### Crystals of space group R-3m compared by mean nearest-neighbour distance, elastic constant C44, elastic constant C11 and maximum zone-centre phonon frequency without LO shift

For 13 crystals of space group R-3m, the table gives the mean nearest-neighbour distance, elastic constant C44, elastic constant C11 and maximum zone-centre phonon frequency without LO shift that MACE-MPA-0 calculations in MACE 0.3.16 yield.

```
crystal     mean nearest-neighbour distance (Å)  C44 (GPa)  C11 (GPa)  max. phonon at Γ, no LO shift (cm⁻¹)
TaNb3C4                                   2.239     219.52      583.7                                   673
Zr3HfO8                                   2.213     158.89      347.7                                   648
TiCo4W                                    2.464      80.63      330.5                                   367
FeRuSi4                                   2.354      65.22      170.2                                   317
Nb2NiRuSi2                                2.471      51.80      169.9                                   255
Li3NbGa3O8                                2.080      24.02      241.6                                   599
MgAg                                      2.919      23.72       93.1                                   214
CaLa2HfZn4                                3.023      15.05       83.3                                   153
CaLi4HgSn2                                2.845      12.71       65.2                                   318
BaAu4P2                                   2.729       9.92       89.5                                   171
Ge3Sn3As8                                 2.603       9.66       70.7                                   190
Li4ZnP2                                   2.424       5.46       72.7                                   397
AuSbTe2                                   3.004       4.72       65.1                                   121
```

As a rule, the elastic constant C11 is higher where the elastic constant C44 is higher. CaLi4HgSn2 runs against this tendency: its elastic constant C44 is higher than that of Li4ZnP2 (12.71 GPa against 5.46 GPa), yet its elastic constant C11 is lower (65.2 GPa against 72.7 GPa). Splitting the table, we find a mean elastic constant C11 of 331.7 GPa for the 3 crystals that contain niobium and of 138.8 GPa for all others.